## Computed defect formation energy and maximum shift of a host atom for point defects in crystals that contain carbon

Listed here are 13 point defects in crystals that contain carbon together with their defect formation energy and maximum shift of a host atom, which were computed with PET-MAD-S 1.6 using UPET.

```
crystal    crystal structure                                                                      defect  defect formation energy (eV)  max. shift of a host atom (Å)
Si4Ge3C                P-43m                                                 C vacancy, cell of 31 atoms                           0.9                          1.760
ZrTaCN                  P3m1                                                Ta vacancy, cell of 35 atoms                           5.1                          0.161
Si2GeSnC2               P3m1                                          C-on-Ge antisite, cell of 24 atoms                          −0.2                          0.244
Ta3NbC4               I4/mmm                                  Ta vacancy (site 2 of 2), cell of 31 atoms                           4.0                          0.097
HfTaC2                  R-3m                                                Hf vacancy, cell of 27 atoms                           6.2                          0.105
Ga4C                    R-3m                                   C vacancy (4-fold site), cell of 29 atoms                           2.0                          1.487
ZrHf2C2N                P3m1  C interstitial, +2.4% biaxial strain in the (0001) plane, cell of 25 atoms                           3.5                          0.608
TiSi4C5                  R3m                                            C interstitial, cell of 41 atoms                           2.1                          0.416
Hf2Ta3C5                Immm                                                Hf vacancy, cell of 29 atoms                           6.4                          0.135
KAgMo2C2               P-6m2                                                Mo vacancy, cell of 23 atoms                           2.2                          0.145
Si3Ge2C                 Imm2                                  Si vacancy (next to 1 C), cell of 29 atoms                           2.1                          0.453
SiC                     P3m1                                   C vacancy (site 4 of 5), cell of 39 atoms                           3.8                          0.055
SnGeSiC                 P3m1                                                Sn vacancy, cell of 35 atoms                           3.9                          0.341
```

Of all the crystals in the table, the Hf vacancy in Hf2Ta3C5 shows the highest defect formation energy (6.4 eV) and the C-on-Ge antisite in Si2GeSnC2 the lowest (−0.2 eV). There is a general tendency for the defect formation energy to be lower in crystals whose maximum shift of a host atom is larger. The tendency does not hold for every pair. The C interstitial in ZrHf2C2N has the larger maximum shift of a host atom (0.608 Å against 0.244 Å for the C-on-Ge antisite in Si2GeSnC2), yet its defect formation energy of 3.5 eV is higher than that of the C-on-Ge antisite in Si2GeSnC2, at −0.2 eV. A further exception concerns the Ta vacancy in ZrTaCN and the C vacancy in SiC: the Ta vacancy in ZrTaCN has the larger maximum shift of a host atom of the two, 0.161 Å against 0.055 Å, yet its defect formation energy is higher than that of the C vacancy in SiC, with 5.1 eV compared with 3.8 eV. Taken separately, the 4 crystals that contain tantalum average 5.4 eV in defect formation energy, and the rest average 2.3 eV. The energies listed are for neutral defects, where atoms are exchanged with the pure elements.